For 8 crystals of space group P6_3 that contain oxygen, I ran SevenNet-0 calculations in SevenNet and collected the mean nearest-neighbour distance and density in the table below.

| crystal | mean nearest-neighbour distance (Å) | density (g/cm³) |
|---|---|---|
| SiGeO4 | 1.643 | 2.675 |
| GeSnO4 | 1.783 | 3.303 |
| SiSbAsO7 | 1.762 | 3.877 |
| TiSiO4 | 1.662 | 1.853 |
| FeI3O9 | 1.851 | 4.721 |
| SiCO4 | 1.426 | 2.406 |
| SnSiO4 | 1.680 | 2.900 |
| TiGeO4 | 1.761 | 2.331 |

There is a tendency for the density to be higher where the mean nearest-neighbour distance is larger. Compare TiSiO4 with SiCO4: at 1.662 Å against 1.426 Å, the mean nearest-neighbour distance of TiSiO4 is larger, while its density of 1.853 g/cm³ is lower than the 2.406 g/cm³ of SiCO4. Of all entries, FeI3O9 has the highest density (4.721 g/cm³), while the density of TiSiO4 is lowest (1.853 g/cm³).